The table below lists the minimum direct gap and electron affinity of 16 films that contain tellurium. All values were calculated with LDA using VASP. Prior to these calculations, the structures had been relaxed with PBEsol.

| crystal | crystal structure | film | minimum direct gap (eV) | electron affinity (eV) |
|---|---|---|---|---|
| GaInTe5(100) | I-4 | 7.9 Å | 1.13 | 4.36 |
| GeSnTe2(010) | Cm | 8.6 Å | 0.54 | 4.28 |
| Hg2TeS(11-20) | P3m1 | 8.8 Å | 0.80 | 4.72 |
| TeO2(101) | P4_12_12 | 8.1 Å | 2.30 | 4.01 |
| Pb5Te2Se3(100) | C2/m | 12.7 Å | 0.91 | 4.15 |
| Pb5TeSe2S2(100) | I4mm | 8.6 Å | 0.85 | 4.03 |
| MgZnHgTe3(100) | Imm2 | 11.2 Å | 1.12 | 4.25 |
| Mg5Zn5Te6Se4(110) | – | 11 Å, Se at the surface | 1.62 | 4.10 |
| Ge5Te2Se2S(010) | Cm | 8.0 Å | 0.70 | 4.46 |
| CdTe(10-10) | wurtzite | 4.0 Å | 1.70 | 3.82 |
| Ge2TeS(010) | Cm | 8.0 Å | 0.80 | 4.32 |
| CdHgTeSe(11-20) | P3m1 | 4.5 Å | 1.69 | 4.01 |
| GaTlTe2(101) | I4/mcm | 7.9 Å | 1.08 | 4.17 |
| GeSnTeS(11-20) | R3m | 8.3 Å | 0.75 | 4.27 |
| ZrInAgTe3(010) | P2_1/m | 4.1 Å | 0.99 | 4.61 |
| TaAlTeO3(001) | – | 10 Å, Te at the surface | 0.33 | 4.58 |

- The electron affinity and the minimum direct gap are broadly related in the opposite sense, a larger electron affinity usually going with a smaller minimum direct gap.
- An exception is provided by GaInTe5(100) and Pb5TeSe2S2(100). The electron affinity is larger for GaInTe5(100), at 4.36 eV compared with 4.03 eV, yet the minimum direct gap of GaInTe5(100) is larger, at 1.13 eV compared with 0.85 eV.
- Among the crystals listed, TeO2(101) has the largest minimum direct gap, at 2.30 eV, whereas the smallest minimum direct gap, 0.33 eV, belongs to TaAlTeO3(001).